### Calculated formation energy and volume per atom: crystals that contain arsenic

The table below lists the formation energy and volume per atom of 13 crystals that contain arsenic, calculated with MACE-MPA-0 in MACE 0.3.16. Keep in mind that the mean atomic mass is given by the formula. It is not an output of the calculations.

```
crystal,structure,formation energy (eV/atom),volume per atom (Å³),mean atomic mass (u)
SiAs2O7,P6_3/m,-1.695,13.55,28.99
BiSbAsPO10,P1,-1.515,14.20,42.62
Ga4AsP2N,R3m,-0.250,19.19,53.72
ZnAlCuAs2,Pmmm,0.151,20.68,61.15
Ca3HfAs2C,P-6m2,-0.440,25.13,65.80
Ga2In2AsP3,Pm,-0.301,24.40,67.12
LaFe4As12,Im-3,-0.400,17.01,74.20
Ga2InAs3,R3,-0.297,25.82,79.84
In2AsP,P3m1,-0.238,28.08,83.88
Ta2Nb2AsP3,Cm,-0.836,15.97,89.44
TbInAs,P-6m2,-0.481,24.23,116.22
ZrIrAs,half-Heusler,-0.873,19.25,119.46
Bi3As5Te6,Pm,-0.050,30.50,126.22
```

With 0.151 eV/atom, the formation energy of ZnAlCuAs2 is the highest in this table. The formation energy of SiAs2O7, -1.695 eV/atom, is the lowest. The formation energy and the volume per atom tend to move together in this table, although not every pair of crystals follows the pattern. Not every pair fits. Take Ga4AsP2N (formation energy -0.250 eV/atom, volume per atom 19.19 Å³) and Ca3HfAs2C (formation energy -0.440 eV/atom, volume per atom 25.13 Å³): Ga4AsP2N has the higher formation energy, yet its volume per atom is smaller. Calculations of this kind do not tell us whether all of these crystals can be made. Some of them exist only on paper.